# Table of work function and surface energy for films that contain aluminium

For 10 films that contain aluminium, the work function and surface energy were calculated with PBEsol using VASP. The results are collected in the following table.

| crystal | crystal structure | film | work function (eV) | surface energy (J/m²) |
|---|---|---|---|---|
| AlCu2Ag2(11-20) | R3m | 8.4 Å | 4.39 | 1.23 |
| AlCu(11-20) | R-3m | 4.1 Å | 4.58 | 1.47 |
| ZnAlPd4(100) | Pmn2_1 | 8.1 Å | 4.74 | 1.75 |
| AlB2AsP2(010) | Imm2 | 3.4 Å | 4.10 | 0.79 |
| Al4CuRu(11-20) | R-3m | 4.1 Å | 4.40 | 1.54 |
| Ta2AlCu(110) | Pmmm | 4.6 Å | 4.77 | 2.18 |
| Al6Ag(100) | C2/m | 13.0 Å | 4.36 | 1.18 |
| Nb2Al(11-20) | P6_3/mmc | 9.3 Å | 4.62 | 2.19 |
| Al2CuAu(100) | P2_1/m | 12.4 Å | 4.48 | 1.34 |
| Ti2AlRu(110) | P4/mmm | 4.4 Å | 4.60 | 2.06 |

In general, the surface energy is higher where the work function is larger. The trend does not hold for all pairs. The work function of AlCu(11-20) is larger than that of Al4CuRu(11-20) (4.58 eV against 4.40 eV), but its surface energy is lower (1.47 J/m² against 1.54 J/m²). With a work function of 4.58 eV, AlCu(11-20) is nearly matched by Ti2AlRu(110) (4.60 eV) in this respect, yet the surface energy differs markedly, being 1.47 J/m² for AlCu(11-20) and 2.06 J/m² for Ti2AlRu(110). The crystals Ta2AlCu(110) and AlB2AsP2(010) mark the two ends of the range in work function, with 4.77 eV and 4.10 eV, respectively.